Using PBEsol as implemented in VASP, we computed the basal-plane product of resistivity and mean free path and basal-plane Drude plasma energy of 11 crystals that contain nitrogen. The table below summarizes these values. The mean atomic mass listed here is fixed by the formula and is therefore not an outcome of the calculations.

| crystal | structure | basal-plane product of resistivity and mean free path (×10⁻¹⁶ Ω m²) | basal-plane Drude plasma energy (eV) | mean atomic mass (u) |
|---|---|---|---|---|
| Ta2VN3 | P-6 | 29.6 | 2.8 | 75.81 |
| Ga2SbAsN2 | P3m1 | 24.3 | 3.6 | 60.69 |
| In2SbN | R3m | 16.7 | 4.5 | 91.35 |
| HfSiCN | R3m | 11.2 | 5.7 | 58.15 |
| TiTaN | P4/nmm | 12.0 | 4.3 | 80.94 |
| Zr3CN | R3m | 13.6 | 3.2 | 59.94 |
| Ta2VCN2 | P3m1 | 8.9 | 4.4 | 75.48 |
| NbMo2CN2 | P-6m2 | 13.1 | 4.3 | 54.14 |
| ZrHf2CN2 | I4/mmm | 8.6 | 7.3 | 81.37 |
| NbW2CN2 | P3m1 | 12.0 | 4.6 | 83.44 |
| In3PN2 | P3m1 | 54.2 | 2.0 | 67.24 |

As a rule, though not without exceptions, a higher basal-plane Drude plasma energy goes along with a smaller basal-plane product of resistivity and mean free path in this set. Compare In2SbN with TiTaN. The basal-plane Drude plasma energy is higher for In2SbN (4.5 eV against 4.3 eV), but the basal-plane product of resistivity and mean free path of In2SbN is larger (16.7 ×10⁻¹⁶ Ω m² against 12.0 ×10⁻¹⁶ Ω m²). The basal-plane product of resistivity and mean free path ranges from 8.6 ×10⁻¹⁶ Ω m² for ZrHf2CN2 up to 54.2 ×10⁻¹⁶ Ω m² for In3PN2. It should be kept in mind that the calculations say nothing about whether each of these crystals can actually be made, and some are known only on paper.